The table below lists the gap between filled and empty levels and maximum atomic spin moment of 14 point defects in crystals that contain oxygen, all calculated with BLYP in VASP. The crystal structures had been relaxed beforehand with PBE.

| crystal | crystal structure | defect | gap between filled and empty levels (eV) | max. spin moment of an atom (μB) |
|---|---|---|---|---|
| Na2SO4 | Fddd | S vacancy, cell of 27 atoms | 1.765 | 1.231 |
| ZrHfSiGeO8 | I-4 | Nb-doped, cell of 48 atoms | 1.084 | 0.841 |
| Hf2SiGeO8 | I-4 | Ta-doped, cell of 24 atoms | 0.520 | 0.698 |
| ZrHfGe2O8 | I-4 | Ge vacancy (site 1 of 2), cell of 23 atoms | 0.344 | 0.592 |
| GeO2 | P4_2/mnm | N-doped, cell of 24 atoms | 0.744 | 0.577 |
| TaNbO5 | Pmc2_1 | 5% N | 1.021 | 0.508 |
| Ta2O5 | Cmmm | 5% N | 0.803 | 0.462 |
| Al2O3 | R-3c | Al vacancy, cell of 39 atoms | 0.000 | 0.376 |
| TiSi2O6 | C2 | P-doped, cell of 36 atoms | 1.009 | 0.358 |
| BaZrO3 | cubic perovskite | 4.17% As | 0.128 | 0.332 |
| NaScO2 | R-3m | Sc vacancy, cell of 27 atoms | 0.000 | 0.312 |
| Y2Si2O7 | C2/m | Y vacancy, cell of 32 atoms | 0.000 | 0.302 |
| SnO2 | Pbcn | Ga-doped, cell of 24 atoms | 0.018 | 0.259 |
| SrTiO3 | R3m | Bi-doped, cell of 35 atoms | 0.226 | 0.189 |

The gap between filled and empty levels and the maximum atomic spin moment mostly go up together in this table: a larger gap between filled and empty levels usually comes with a larger maximum atomic spin moment. Not all crystals follow this pattern. The gap between filled and empty levels is larger for P-doped TiSi2O6 (1.009 eV) than for the Ge vacancy in ZrHfGe2O8 (0.344 eV), whereas the maximum atomic spin moment of P-doped TiSi2O6 (0.358 μB) is smaller than that of the Ge vacancy in ZrHfGe2O8 (0.592 μB).